# Crystals of space group P-4m2: elastic constant C33 and formation energy

The rows hold 10 crystals of space group P-4m2. Their elastic constant C33 and formation energy are calculated values, obtained with PET-OMAD-S in UPET. Mean atomic masses follow from the formulas. They are not results of the calculations.

\begin{tabular}{lrrr}
\hline
crystal & mean atomic mass (u) & C33 (GPa) & formation energy (eV/atom) \\
\hline
GaAlSb2 & 85.06 & 73 & -0.1182 \\
GaInP2 & 61.62 & 105 & -0.2815 \\
In3CuSb2Te2 & 113.34 & 60 & -0.1391 \\
HgCdTe2 & 142.05 & 47 & -0.2539 \\
In3CuSb2S2 & 89.46 & 60 & -0.2199 \\
Zn6Te4SeS & 84.48 & 77 & -0.4854 \\
TiNbAl4CuRu & 51.66 & 176 & -0.3056 \\
Ga3InTl2P6 & 76.55 & 98 & -0.1302 \\
In3CuSb2Se2 & 101.18 & 54 & -0.2018 \\
Li3MgCd4 & 61.85 & 53 & -0.2536 \\
\hline
\end{tabular}

The elastic constant C33 of TiNbAl4CuRu is the highest here, at 176 GPa. That of HgCdTe2 is the lowest, at 47 GPa. Elastic constant C33 and mean atomic mass run in opposite directions, as a rule. A higher elastic constant C33 mostly comes with a lower mean atomic mass. GaAlSb2 breaks the tendency. With 73 GPa, its elastic constant C33 is higher than the 53 GPa of Li3MgCd4. Its mean atomic mass of 85.06 u is higher than the 61.85 u of Li3MgCd4. Going down a group gives In3CuSb2S2 60 GPa, In3CuSb2Se2 54 GPa, In3CuSb2Te2 60 GPa. The elastic constant C33 does not keep to one direction. In3CuSb2Se2 and Li3MgCd4 match in elastic constant C33 (54 GPa, 53 GPa) but not in mean atomic mass (101.18 u, 61.85 u).